Here you will find calculated values of the density of states near the Fermi level, net spin moment per atom and surface energy for 7 films with (10-10) faces. The calculations were done with PBE in VASP.

```
crystal         crystal structure    film  DOS within 0.2 eV of the Fermi level (states/eV per atom)  net moment per atom (μB)  surface energy (J/m²)
CrSe(10-10)             NiAs type  13.1 Å                                                        0.5                     1.975                   0.48
MnBi(10-10)             NiAs type   3.7 Å                                                        0.5                     1.796                   0.57
ZnCo(10-10)             NiAs type   6.8 Å                                                        0.9                     0.692                   1.13
Co2Pd(10-10)            CdI2 type   6.8 Å                                                        1.1                     1.314                   1.88
Fe2Si(10-10)                P-3m1  10.2 Å                                                        0.7                     1.024                   2.22
Ti2CrN3(10-10)              P-3m1   5.2 Å                                                        0.5                     0.134                   2.38
Co3Mo(10-10)             P6_3/mmc  13.3 Å                                                        0.8                     0.352                   2.78
```

Of all crystals in the table, CrSe(10-10) has the largest net spin moment per atom (1.975 μB) and Ti2CrN3(10-10) the smallest (0.134 μB). As a general tendency, the surface energy is lower where the net spin moment per atom is larger. Not every pair follows the trend. Co2Pd(10-10), whose net spin moment per atom is larger than that of ZnCo(10-10) (1.314 μB versus 0.692 μB), has a surface energy of 1.88 J/m², which is higher than the 1.13 J/m² found for ZnCo(10-10).